Calculations with PBEsol in VASP gave the formation energy, density and mean nearest-neighbour distance of 8 crystals of space group Pm, which are listed in the table. Mean atomic masses were taken from the chemical formulas, not from the calculations.

```
crystal,formation energy (eV/atom),mean atomic mass (u),density (g/cm³),mean nearest-neighbour distance (Å)
CuAg5Ge2,0.07,93.52,9.65,2.75
Ge4Te3S,-0.12,88.17,5.91,2.70
Mg3Zn3Hg4Te6S4,-0.44,98.26,5.76,2.58
Hg4SeS3,-0.17,122.19,7.69,2.56
TaNbSe5,-0.37,95.53,5.75,2.49
HfTi7Si8,-0.85,46.14,5.17,2.48
Ti7NiSi8,-0.72,38.65,4.52,2.44
TiTaNb2O8,-2.80,45.22,6.60,1.98
```

Where the formation energy was higher, the mean nearest-neighbour distance was usually larger too. Hg4SeS3 and Mg3Zn3Hg4Te6S4 went against this tendency. Hg4SeS3 had the higher formation energy (-0.17 eV/atom against -0.44 eV/atom), yet its mean nearest-neighbour distance (2.56 Å) was smaller than that of Mg3Zn3Hg4Te6S4 (2.58 Å).